Listed here are 11 single layers that contain sulfur together with their band gap and effective electron mass. The values were computed with r2SCAN+rVV10 in VASP. The crystal structures had been relaxed beforehand with a different method, PBEsol.

```
crystal   band gap (eV)  electron mass (mₑ)
BiSbS3            0.976                 0.2
GaInS2            2.571                 0.2
B6Se2C3S          1.217                 0.5
B2CS              1.723                 0.5
B6SeC3S2          1.520                 0.5
GaS               2.868                 0.6
W3TeS5            1.813                 0.6
ZrSn2S6           1.315                 0.7
Mo3TeS5           1.756                 0.7
ZrPtS4            1.416                 0.7
ZrSnS4            1.663                 0.8
```

Among these crystals the band gap is largest for GaS (2.868 eV) and smallest for BiSbS3 (0.976 eV). In this table the effective electron mass and the band gap show no clear relation.